# Calculated maximum atomic spin moment, formation energy and volume per atom of crystals of space group P6_3

For 13 crystals of space group P6_3, the maximum atomic spin moment, formation energy and volume per atom were calculated with PBE+U, using VASP 6.6.1. The results are collected in the following table. The mean atomic mass was not a result of the calculations. It followed directly from the formula.

<table>
<tr><th>crystal</th><th>mean atomic mass (u)</th><th>max. spin moment of an atom (μB)</th><th>formation energy (eV/atom)</th><th>volume per atom (Å³)</th></tr>
<tr><td>Li8NiO5F</td><td>14</td><td>2.0</td><td>-2.06</td><td>9.6</td></tr>
<tr><td>Ni4SiO7</td><td>31</td><td>1.8</td><td>-1.62</td><td>10.2</td></tr>
<tr><td>Ni4GeO7</td><td>35</td><td>1.8</td><td>-1.33</td><td>10.5</td></tr>
<tr><td>MnFe3SiO7</td><td>30</td><td>3.7</td><td>-2.05</td><td>11.3</td></tr>
<tr><td>Cr4GeO7</td><td>33</td><td>3.5</td><td>-2.05</td><td>11.5</td></tr>
<tr><td>Mn4GeO7</td><td>34</td><td>4.6</td><td>-2.04</td><td>12.1</td></tr>
<tr><td>Gd3WBO9</td><td>58</td><td>6.8</td><td>-3.34</td><td>12.8</td></tr>
<tr><td>KNiSiO4</td><td>27</td><td>2.1</td><td>-2.16</td><td>15.4</td></tr>
<tr><td>FeI3O9</td><td>45</td><td>4.3</td><td>-0.98</td><td>15.8</td></tr>
<tr><td>CsVSiO4</td><td>39</td><td>1.9</td><td>-2.74</td><td>18.3</td></tr>
<tr><td>Gd3MnAlS7</td><td>65</td><td>6.9</td><td>-1.91</td><td>21.3</td></tr>
<tr><td>NaGd3GeS7</td><td>66</td><td>6.9</td><td>-1.79</td><td>21.5</td></tr>
<tr><td>Gd3AlCdS7</td><td>70</td><td>6.9</td><td>-1.86</td><td>22.0</td></tr>
</table>

The mean maximum atomic spin moment was 6.9 μB for the 4 crystals that contain gadolinium and 2.9 μB for the others. Where the volume per atom was larger, the maximum atomic spin moment was mostly larger too.

An exception was found in CsVSiO4 and MnFe3SiO7. Although the volume per atom was larger for CsVSiO4 (18.3 Å³) than for MnFe3SiO7 (11.3 Å³), the maximum atomic spin moment of CsVSiO4 was smaller: 1.9 μB against 3.7 μB. A further exception was Ni4GeO7. Its volume per atom (10.5 Å³) was larger than that of Li8NiO5F (9.6 Å³), yet its maximum atomic spin moment (1.8 μB) was smaller than the 2.0 μB found for Li8NiO5F.